Calculated elastic constant C11, elastic constant C33 and Young's modulus of crystals that contain tellurium

For 14 crystals that contain tellurium we have calculated the elastic constant C11, elastic constant C33 and Young's modulus with MACE-MPA-0, using MACE 0.3.16, and the results are collected in the following table.

| crystal | C11 (GPa) | C33 (GPa) | Young's modulus (GPa) |
|---|---|---|---|
| Mg5TeS4 (R-3m) | 112 | 127 | 96 |
| ScBiTeO2 (I4mm) | 132 | 127 | 72 |
| Au4TeSe5 (I4/m) | 132 | 135 | 66 |
| SrCaTeS (R3m) | 75 | 65 | 64 |
| NbAlTe2 (P-3m1) | 94 | 28 | 60 |
| SnPb4Te2Se3 (R3m) | 69 | 56 | 54 |
| Zn6CdTe5Se2 (R3m) | 76 | 84 | 50 |
| CdPb2Te3 (P-3m1) | 58 | 64 | 41 |
| Hg4TeSe2S (P3m1) | 58 | 65 | 36 |
| Cd4Te2SeS (P3m1) | 56 | 69 | 35 |
| MgTe (wurtzite) | 50 | 64 | 33 |
| MnCrTe2 (R3m) | 56 | 55 | 27 |
| Na2TeO (P31m) | 40 | 62 | 25 |
| Sn2Te3S (R-3m) | 38 | 35 | 19 |

Of all the crystals in the table, Mg5TeS4 has the highest Young's modulus, 96 GPa, and Sn2Te3S the lowest, 19 GPa. On the whole, the Young's modulus is higher where the elastic constant C11 is higher. This is a tendency, not a strict law. Au4TeSe5 is an exception: its elastic constant C11 is higher than that of Mg5TeS4 (132 GPa against 112 GPa), yet its Young's modulus is lower, 66 GPa against 96 GPa.